## Mean nearest-neighbour distance, minimum direct gap and density of crystals of three elements: calculated values

This table holds calculated mean nearest-neighbour distance, minimum direct gap and density for 10 crystals of three elements. The calculations used PBE+D3(BJ) and were run in VASP 6.6.1. The mean atomic mass in the table is not a result of the calculations. It follows from the formula of each crystal.

```
crystal   structure  mean nearest-neighbour distance (Å)  minimum direct gap (eV)  density (g/cm³)  mean atomic mass (u)
MoTeSe           Cm                               2.5939                     0.97              7.6                 100.8
CuAsBr4        C2/m                               2.6371                     0.26              4.9                  76.3
Mo4Te5S3         Pm                               2.5593                     0.92              7.1                  93.2
AlCuCl4        P2/m                               2.3476                     1.87              3.1                  38.7
MoTeSe        P-3m1                               2.5968                     1.28              7.7                 100.8
Al5AgS8       F-43m                               2.3352                     1.48              3.3                  35.7
AlBiO3         P4mm                               1.9366                     2.48              8.0                  56.8
Mo2SeS3        Pmm2                               2.4189                     1.18              5.7                  61.2
Zr3Se2S4        P-1                               2.5819                     1.05              4.5                  62.2
SiPbI6           C2                               2.7538                     0.83              5.3                 124.6
```

At the top of the mean nearest-neighbour distance range is SiPbI6 with 2.7538 Å, and at the bottom is AlBiO3 with 1.9366 Å. Where the mean atomic mass is higher, the mean nearest-neighbour distance is mostly larger too. Against this trend, MoTeSe (Cm) has a mean nearest-neighbour distance of 2.5939 Å, which is smaller than the 2.6371 Å of CuAsBr4, although its mean atomic mass of 100.8 u is higher than the 76.3 u of CuAsBr4.